**The substitution energy, change in volume per atom and distance to the site's neighbours of point defects in crystals that contain selenium**

We calculated the substitution energy, change in volume per atom and distance to the site's neighbours of 9 point defects in crystals that contain selenium with PET-OMAD-S in UPET 0.3.1, and the results are listed below.

```
crystal       crystal structure                                                               defect  substitution energy (eV)  change in volume (%)  mean distance to neighbours (Å)
Cu2SeBr                     R3m                                            S-doped, cell of 28 atoms                      0.17                 -1.87                             2.18
CdHg3Se4                  P-42m  Ga-doped, −0.5% biaxial strain in the (001) plane, cell of 32 atoms                     -0.81                 -0.68                             2.46
PdSe2                      Pa-3                                           As-doped, cell of 24 atoms                     -0.18                 -0.42                             2.51
PtTeSe                       Cm                                            S-doped, cell of 27 atoms                      0.14                 -0.27                             2.44
BaScCuSe3                  Cmcm                                           Cl-doped, cell of 36 atoms                     -0.01                  0.24                             2.77
Zn2SeS                    P-4m2                                           Al-doped, cell of 32 atoms                     -0.03                  0.46                             2.30
TiSe                  NiAs type                                            I-doped, cell of 36 atoms                      2.11                  1.51                             2.73
Ga3AgAs2Se2               P-4m2                                           Ca-doped, cell of 32 atoms                     -2.75                  2.09                             2.78
Bi2Sb2Te3Se3               C2/m                                            I-doped, cell of 30 atoms                     -0.02                  2.29                             3.19
```

No crystal here goes above the change in volume per atom of I-doped Bi2Sb2Te3Se3, which is 2.29 %, or below that of S-doped Cu2SeBr, which is -1.87 %. As a rule of thumb, the change in volume per atom tends to be larger where the distance to the site's neighbours is larger. There are exceptions. Not every crystal fits, though. As-doped PdSe2 has a larger distance to the site's neighbours than Al-doped Zn2SeS (2.51 Å against 2.30 Å), yet a smaller change in volume per atom (-0.42 % against 0.46 %). Cl-doped BaScCuSe3 and Ca-doped Ga3AgAs2Se2 have nearly the same distance to the site's neighbours (2.77 Å and 2.78 Å), but their change in volume per atom differs clearly (0.24 % against 2.09 %). We treat the defects as neutral, with energies given for exchange of atoms with the pure elements.